## Computed density, formation energy and volume per atom of crystals of space group Cm

I ran PBE calculations in VASP for 15 crystals of space group Cm, and the table gives the resulting density, formation energy and volume per atom. The mean atomic mass requires no calculation beyond the formula itself.

| crystal | density (g/cm³) | mean atomic mass (u) | formation energy (eV/atom) | volume per atom (Å³) |
|---|---|---|---|---|
| ScAl3Ga2N6 | 4.16 | 29 | −1.09 | 11.634 |
| Al2Ga2GeO8 | 4.67 | 30 | −2.24 | 10.785 |
| Si4Ge | 2.92 | 37 | 0.01 | 21.003 |
| Si9Sn | 2.84 | 37 | 0.05 | 21.707 |
| CoNi2RuSi8 | 5.10 | 42 | −0.39 | 13.623 |
| In2B2AsN3 | 5.87 | 46 | 0.13 | 13.030 |
| In3B3As2P4 | 4.62 | 54 | 0.14 | 19.468 |
| Ga5As2PN2 | 5.23 | 56 | −0.21 | 17.690 |
| NiIr2RuSi8 | 7.11 | 64 | −0.41 | 14.954 |
| Sb4P3Cl3 | 3.84 | 69 | −0.18 | 29.679 |
| In3AsPN | 5.50 | 77 | −0.03 | 23.378 |
| Al2In4Sb3P3 | 4.66 | 81 | −0.16 | 28.877 |
| AlGa2In2SbAs4 | 5.00 | 82 | −0.27 | 27.140 |
| Ca2Mg4Bi3Sb | 5.09 | 93 | −0.59 | 30.218 |
| Mg2Hg2Te3Se | 5.61 | 114 | −0.56 | 33.743 |

At the upper end of the volume per atom values is Mg2Hg2Te3Se with 33.743 Å³. At the lower end is Al2Ga2GeO8 with 10.785 Å³. There is a general tendency for the mean atomic mass to be higher in crystals whose volume per atom is larger, with some departures.

An exception is Si9Sn: its volume per atom (21.707 Å³) is larger than that of NiIr2RuSi8 (14.954 Å³), yet its mean atomic mass (37 u) is lower than that of NiIr2RuSi8 (64 u). Of the crystals listed, 4 contain antimony. Their mean volume per atom is 28.979 Å³, while the others have a mean of 18.274 Å³.